Longitudinal speed of sound, density, Young's modulus and bulk modulus of crystals of space group Cmm2 from calculation

The longitudinal speed of sound, density, Young's modulus and bulk modulus in this table belong to 8 crystals of space group Cmm2 and result from calculations with PET-OMAD-S in UPET.

```
crystal       longitudinal speed of sound (km/s)  density (g/cm³)  Young's modulus (GPa)  bulk modulus (GPa)
TiVW2O8                                     7.21             7.81                  299.6               252.6
Zn3CdTe2Se2                                 3.78             5.64                   56.4                51.8
Sc3Al3Ga2N8                                 8.01             4.03                  177.7               169.2
Sc3Al3Ga2As8                                4.46             4.02                   35.7                63.0
Si5GeSn2                                    5.36             3.97                   87.5                69.0
Mg3Sb2As2P2                                 4.04             3.71                   26.2                48.0
Li3NbTe2S2                                  2.32             2.95                   11.5                10.0
Sc3Al3Ga2P8                                 5.68             2.82                   34.7                74.9
```

As the Young's modulus rises, the density tends to rise too. The tendency breaks for Sc3Al3Ga2N8 and Zn3CdTe2Se2. With 177.7 GPa against 56.4 GPa, the Young's modulus of Sc3Al3Ga2N8 is higher, yet its density (4.03 g/cm³) is lower than that of Zn3CdTe2Se2 (5.64 g/cm³). Only one element changes in Sc3Al3Ga2N8 4.03 g/cm³, Sc3Al3Ga2P8 2.82 g/cm³, Sc3Al3Ga2As8 4.02 g/cm³, moving down its group, yet the density goes up at some steps and down at others.